Each row gives the calculated formation energy, volume per atom and density for one of 10 crystals that contain lithium. The calculations used MACE-MPA-0, run in MACE.

```
crystal     structure  formation energy (eV/atom)  volume per atom (Å³)  density (g/cm³)
LiIn2Cu3     P6_3/mmc                      0.0660                18.745             6.31
CaLi9Co2       P6/mmm                      0.2207                18.006             1.69
LiSi2N3        Cmc2_1                     -1.2073                 9.860             2.95
NaLiSO4          P6_3                     -1.9852                13.499             2.21
NaLiB2O4           C2                     -2.3750                 8.204             2.92
LiHgSn       P6_3/mmc                     -0.1858                22.772             7.93
LiO          P6_3/mmc                     -1.5157                 8.683             2.19
LiLaZn4Ge4       P4mm                     -0.2584                19.707             5.88
LiAl4Cu3O8         C2                     -2.2266                11.761             3.83
LiCuO2           P3m1                     -1.1085                 9.867             4.31
```

The volume per atom ranges from 8.204 Å³ for NaLiB2O4 to 22.772 Å³ for LiHgSn. The volume per atom and the formation energy broadly increase together across the table. The trend does not hold for NaLiSO4 against LiSi2N3. Although NaLiSO4 has a larger volume per atom, 13.499 Å³ compared with 9.860 Å³, its formation energy of -1.9852 eV/atom is lower than the -1.2073 eV/atom of LiSi2N3. For the 5 entries that contain oxygen, the mean volume per atom comes to 10.403 Å³. For the rest it is 17.818 Å³.